The table below gives the formation energy and Fermi velocity for 9 crystals that contain copper. All numbers come from PBEsol calculations run in VASP.

| crystal | structure | formation energy (eV/atom) | mean Fermi velocity (×10⁵ m/s) |
|---|---|---|---|
| Mn2CuPt | F-43m | 0.0424 | 2.37 |
| CoCuPt2 | P2/m | -0.0162 | 2.89 |
| Cu2PtIr | R3m | 0.0449 | 3.47 |
| MgCuS2 | C2/m | -0.7313 | 4.58 |
| MnGa2Cu | P4/mmm | -0.0958 | 5.02 |
| NiCu2Ag | I-4m2 | 0.1271 | 5.81 |
| HfAlCu2 | Heusler | -0.3493 | 7.68 |
| AlCuAg | Pmmm | 0.2579 | 9.18 |
| Al2Cu | I4/mmm | -0.1016 | 11.43 |

The table spans values of the Fermi velocity from 2.37 ×10⁵ m/s to 11.43 ×10⁵ m/s. The top value is found for Al2Cu. The bottom value is found for Mn2CuPt. I could not find a clear trend between the formation energy and the Fermi velocity in this table. Of the crystals in the table, 3 contain aluminium. Their mean Fermi velocity is 9.43 ×10⁵ m/s. The mean Fermi velocity of all others is 4.02 ×10⁵ m/s.